This table lists the mean nearest-neighbour distance and lattice parameter c of 6 crystals of space group P-3m1 that contain platinum, as calculated with TPSS in VASP 6.6.1. Mean atomic masses in the table follow from the formulas and are not results of the calculations.

```
crystal  mean nearest-neighbour distance (Å)  c (Å)  mean atomic mass (u)
Na2PtC2                                1.975  5.210                 53.02
Al3Pt2                                 2.526  5.215                 94.22
K2PtC2                                 2.128  5.228                 59.46
Rb2PtC2                                2.187  5.235                 78.01
Cs2PtC2                                2.249  5.246                 96.98
In3Pt2                                 2.750  5.590                146.92
```

With 5.590 Å, In3Pt2 has the largest lattice parameter c listed, while Na2PtC2 has the smallest at 5.210 Å. As a rule, a larger lattice parameter c goes with a higher mean atomic mass in this table, though not in every case. K2PtC2 and Al3Pt2 go against this tendency. The lattice parameter c of K2PtC2 is larger (5.228 Å against 5.215 Å), but its mean atomic mass is lower (59.46 u against 94.22 u). Lattice parameter c rises at each step along Na2PtC2 5.210 Å, K2PtC2 5.228 Å, Rb2PtC2 5.235 Å, Cs2PtC2 5.246 Å, where one element moves down its group. The lattice parameter c of Na2PtC2 is 5.210 Å, close to the 5.215 Å of Al3Pt2, yet the mean atomic mass is 53.02 u against 94.22 u.